In the table that follows, each of 9 crystals that contain aluminium is listed with its density, band gap, volume per atom and formation energy, as calculated in GPAW 26.7.0 with revPBE.

| crystal | structure | density (g/cm³) | band gap (eV) | volume per atom (Å³) | formation energy (eV/atom) |
|---|---|---|---|---|---|
| AlGaO3 | R32 | 4.96 | 3.52 | 9.7 | -2.196 |
| InAlSb2 | P-4m2 | 4.76 | 0.27 | 33.6 | -0.164 |
| YAl2GaN4 | P3m1 | 4.29 | 2.04 | 13.0 | -0.857 |
| Al2Ru | I4/mmm | 6.03 | 0.00 | 14.2 | -0.645 |
| AlNi | P4/mmm | 5.77 | 0.00 | 12.3 | -0.641 |
| ZrZn2Al | P4/mmm | 6.03 | 0.00 | 17.1 | -0.394 |
| Al8As7P | Cm | 3.39 | 1.56 | 23.6 | -0.510 |
| AlGa3As2P2 | Amm2 | 4.06 | 0.96 | 22.9 | -0.423 |
| AlIn3N4 | Cm | 6.01 | 0.29 | 14.8 | -0.073 |

Broadly speaking, the crystals with a larger volume per atom are also those with a higher formation energy, though the link is a tendency rather than a rule. One exception is Al8As7P compared with AlIn3N4. Its volume per atom of 23.6 Å³ exceeds the 14.8 Å³ of AlIn3N4, while its formation energy of -0.510 eV/atom is lower than the -0.073 eV/atom of AlIn3N4. The volume per atom is largest for InAlSb2, at 33.6 Å³, and smallest for AlGaO3, at 9.7 Å³.